**The effective electron masses of crystals of four elements from calculation**

Below are the effective electron masses of 15 crystals of four elements, obtained from optB88-vdW calculations in SIESTA. The crystal structures had been relaxed beforehand with PBE+D3(BJ). Unlike the other columns, the mean atomic mass comes from the formula, not from the calculations.

\begin{tabular}{lrrr}
\hline
crystal & structure & electron mass (mₑ) & mean atomic mass (u) \\
\hline
WMoTe2Se2 & P-6m2 & 0.739 & 115.49 \\
LaNbN2Cl2 & R3m & 1.638 & 55.12 \\
Li2NbPS6 & R3 & 1.300 & 33.01 \\
MgAl2SiO6 & P-3m1 & 0.477 & 20.23 \\
Sb2SeSI2 & Pmn2\_1 & 0.313 & 101.39 \\
SiGeCO2 & C222\_1 & 0.535 & 28.94 \\
SiGe3C2O4 & C2 & 0.373 & 33.40 \\
HfZnAl2O6 & P-3m1 & 1.592 & 39.38 \\
W3MoSe2S6 & Cm & 0.587 & 83.15 \\
ZnAl2SiO6 & P-3m1 & 0.451 & 24.34 \\
NbAlAs2Br2 & Pm & 0.548 & 71.59 \\
Al2CdSiO6 & P-3m1 & 0.406 & 29.05 \\
W3MoTe4Se4 & Cm & 0.521 & 122.81 \\
Al2AsPO8 & P222 & 0.776 & 23.99 \\
BiSbTeSe2 & R3m & 0.124 & 123.26 \\
\hline
\end{tabular}

LaNbN2Cl2 has the largest effective electron mass in the table, at 1.638 mₑ, and BiSbTeSe2 the smallest, at 0.124 mₑ. Ranked by effective electron mass, the crystals show no orderly sequence in mean atomic mass. A mean effective electron mass of 1.162 mₑ is found for the 3 crystals that contain niobium, compared with 0.575 mₑ for all others.